Listed below are 13 crystals of two elements with their shear modulus, Poisson's ratio and maximum zone-centre phonon frequency without LO shift, as computed with PET-OMat-S in UPET.

```
crystal  structure  shear modulus (GPa)  Poisson's ratio  max. phonon at Γ, no LO shift (cm⁻¹)
RuRe3       P2_1/m                  143            0.306                                 186.2
TaW3          Cmmm                  109            0.321                                 205.6
NbP         I4_1md                  107            0.252                                 365.3
CuRh3         Pmmm                   99            0.302                                 235.2
Co7Rh         Fmmm                   87            0.274                                 253.3
Al3Rh5        Cmmm                   79            0.323                                 358.2
AlFe     CsCl type                   78            0.297                                 342.0
ZnSe      wurtzite                   27            0.293                                 202.0
AlAg7        Fm-3m                   25            0.373                                 178.7
NiPb2         Pnnm                   18            0.336                                 207.0
VAu7         Fm-3m                   16            0.441                                 158.7
Au7Pd        Fm-3m                   14            0.450                                 151.4
Si3Sb4        P31c                   14            0.325                                 331.0
```

- TaW3 and Si3Sb4 have nearly the same Poisson's ratio (0.321 and 0.325) but clearly different values of shear modulus (109 GPa and 14 GPa).
- Where the Poisson's ratio is higher, the shear modulus is mostly lower.
- RuRe3 departs from this tendency: its Poisson's ratio is higher than that of Co7Rh (0.306 against 0.274), yet its shear modulus is higher (143 GPa against 87 GPa).